# Overview of the density of states near the Fermi level and outward shift of the neighbours of sulfur vacancies

This table gives the density of states near the Fermi level and outward shift of the neighbours of 9 sulfur vacancies. All values were calculated with GFN1-xTB using tblite 0.8.0.

| crystal | crystal structure | defect | DOS within 0.4 eV of the Fermi level (states/eV per atom) | mean outward shift of neighbours (Å) |
|---|---|---|---|---|
| Ti2SeS | Imm2 | S vacancy, cell of 31 atoms | 2.8 | -0.189 |
| Ti3SeS5 | – | S vacancy (site 2 of 5), sheet, cell of 26 atoms | 0.6 | 0.366 |
| NbMoS4 | R3m | S vacancy (site 3 of 4), cell of 23 atoms | 0.6 | -0.094 |
| NbWS4 | – | S vacancy (next to 2 Nb and 1 W), sheet, cell of 35 atoms | 0.5 | -0.108 |
| NbW2S6 | – | S vacancy (next to 2 Nb and 1 W), sheet, cell of 26 atoms | 0.4 | -0.115 |
| NbW2MoS8 | Pmm2 | S vacancy (next to 1 Mo and 2 W), cell of 23 atoms | 0.4 | -0.075 |
| NbWMo2S8 | P3m1 | S vacancy (site 6 of 8), cell of 35 atoms | 0.3 | -0.118 |
| TaW3SeS7 | P3m1 | S vacancy (site 5 of 7), cell of 35 atoms | 0.3 | -0.097 |
| TaW2MoS8 | P-6m2 | S vacancy (site 3 of 4), cell of 35 atoms | 0.2 | -0.101 |

I obtain the largest outward shift of the neighbours for the S vacancy in Ti3SeS5, with 0.366 Å, and the smallest for the S vacancy in Ti2SeS, with -0.189 Å. Within this set, the outward shift of the neighbours and the density of states near the Fermi level vary without any evident connection.